Table of distance to the site's neighbours and change in volume per atom for point defects in crystals that contain sulfur

Listed below are 7 point defects in crystals that contain sulfur with their distance to the site's neighbours and change in volume per atom. All values were computed with rVV10 using the unnamed code.

```
crystal    crystal structure                      defect  mean distance to neighbours (Å)  change in volume (%)
Bi2S2O                P4/nmm                      25% Te                             3.11                 9.389
SiS2                  P2_1/c                    6.25% In                             2.50                 1.144
W2Mo2TeS7                 Cm  As-doped, cell of 24 atoms                             2.63                 0.109
As2S3                 P2_1/c                    4.17% Br                             2.82                -0.150
SnS2                    R-3m  Ir-doped, cell of 36 atoms                             2.42                -2.141
PtS2               CdI2 type  Fe-doped, cell of 27 atoms                             2.33                -2.421
Mo2Te3S                   Cm                     8.33% P                             2.44                -2.515
```

The table shows a broad positive relation between distance to the site's neighbours and change in volume per atom: a larger distance to the site's neighbours usually accompanies a larger change in volume per atom. Counter to this, As2S3 with 4.17% Br combines a larger distance to the site's neighbours than SiS2 with 6.25% In (2.82 Å against 2.50 Å) with a smaller change in volume per atom (-0.150 % against 1.144 %). Of the crystals listed, Bi2S2O with 25% Te has the largest change in volume per atom (9.389 %) and Mo2Te3S with 8.33% P the smallest (-2.515 %).